# Density of states near the Fermi level, degree of spin polarisation near the Fermi level and net spin moment per atom of crystals that contain iron: calculated values

Listed below are 15 crystals that contain iron together with their density of states near the Fermi level, degree of spin polarisation near the Fermi level and net spin moment per atom. These quantities were computed with r2SCAN, and the calculations were run in the unnamed code. Prior to these calculations, the structures were relaxed with PBEsol.

```
crystal            DOS within 0.2 eV of the Fermi level (states/eV per atom)  degree of spin polarisation (%)  net moment per atom (μB)
FeNi6Pt (Pmm2)                                                         1.085                            73.61                      0.97
Fe2Mo2N (P4/mmm)                                                       0.830                             1.53                      0.65
FeGe (P2_13)                                                           0.744                            50.79                      0.75
FeMoGe (P-62m)                                                         0.652                            25.52                      0.91
FePb (P2_13)                                                           0.638                            43.46                      1.29
Fe3CoCuPd (Amm2)                                                       0.600                            51.68                      1.77
Fe4CoPt5 (P4/mmm)                                                      0.586                            51.85                      1.62
FeO (rock salt)                                                        0.583                            99.91                      2.00
MnFeNiPt (P4mm)                                                        0.572                            45.98                      1.96
VFeGe (P-62m)                                                          0.565                            26.35                      0.55
FeCuSe2 (R-3m)                                                         0.538                            17.12                      0.79
CaFeSO (P6_3mc)                                                        0.446                           100.00                      1.00
ScFeBC (P4mm)                                                          0.439                            40.39                      0.46
FeNiB2 (Amm2)                                                          0.263                            18.43                      0.35
Ga2FeTe4 (P-42m)                                                       0.036                            30.90                      0.57
```

A larger net spin moment per atom is, for the most part, accompanied by a higher degree of spin polarisation near the Fermi level. A counterexample is provided by FeCuSe2 and ScFeBC. With a net spin moment per atom of 0.79 μB, FeCuSe2 exceeds the 0.46 μB of ScFeBC in this respect, yet its degree of spin polarisation near the Fermi level is lower: 17.12 %, as opposed to 40.39 % for ScFeBC. The highest degree of spin polarisation near the Fermi level in the table belongs to CaFeSO, with 100.00 %. The lowest degree of spin polarisation near the Fermi level is that of Fe2Mo2N, with 1.53 %.